Calculated values of shear modulus, Grüneisen parameter, mean nearest-neighbour distance and heat capacity at 300 K are reported here for 8 crystals of space group I-4m2. They were obtained with UPET at the PET-OMAD-S level.

\begin{tabular}{lrrrr}
\hline
crystal & shear modulus (GPa) & Grüneisen parameter at 300 K & mean nearest-neighbour distance (Å) & isobaric heat capacity at 300 K (J/(K·mol of atoms)) \\
\hline
B3PN2 & 233.6 & 0.9 & 1.66 & 11.5 \\
BeCd2Te2S & 20.6 & 0.7 & 2.50 & 23.1 \\
AlB2AsP2 & 72.5 & 0.7 & 2.08 & 18.3 \\
Al2InAs2N & 34.5 & 0.7 & 2.26 & 21.9 \\
GaIn2Sb2P & 24.6 & 0.7 & 2.62 & 23.7 \\
AlGa2SbAs2 & 33.1 & 0.7 & 2.50 & 23.2 \\
MgCd2Te2S & 12.5 & 0.3 & 2.67 & 23.8 \\
TaSi2C3 & 81.6 & 0.3 & 1.94 & 16.1 \\
\hline
\end{tabular}

- B3PN2 shows the highest shear modulus of all entries, 233.6 GPa. At the other end of the range lies MgCd2Te2S, with 12.5 GPa.
- Crystals with a larger mean nearest-neighbour distance generally have a lower shear modulus, although the trend is not without exceptions.
- GaIn2Sb2P and BeCd2Te2S depart from this trend: GaIn2Sb2P has the larger mean nearest-neighbour distance (2.62 Å against 2.50 Å), yet its shear modulus is higher (24.6 GPa against 20.6 GPa).
- The 3 crystals that contain phosphorus have a mean shear modulus of 110.2 GPa, compared with 36.5 GPa for the remainder.

Calculations of this kind do not show whether all of these crystals can be made, and some of them exist only on paper.